**Data for crystals that contain phosphorus: Debye temperature and shear modulus**

The table lists the Debye temperature and shear modulus of 6 crystals that contain phosphorus, calculated with BLYP in VASP 6.6.1.

| crystal | structure | elastic Debye temperature (K) | shear modulus (GPa) |
|---|---|---|---|
| LiZnP | half-Heusler | 462.57 | 44 |
| GaP | wurtzite | 420.34 | 49 |
| Li2Zn2AsP | P-4m2 | 400.33 | 40 |
| InP | wurtzite | 283.87 | 29 |
| AlP | wurtzite | 554.25 | 49 |
| BP | wurtzite | 1059.67 | 160 |

The Debye temperature is highest for BP and lowest for InP, at 1059.67 K and 283.87 K respectively. The table shows a broad positive relation between shear modulus and Debye temperature: a higher shear modulus usually accompanies a higher Debye temperature. The trend does not hold for GaP relative to LiZnP: shear modulus 49 GPa against 44 GPa, Debye temperature 420.34 K against 462.57 K. The crystal with the higher shear modulus thus has the lower Debye temperature.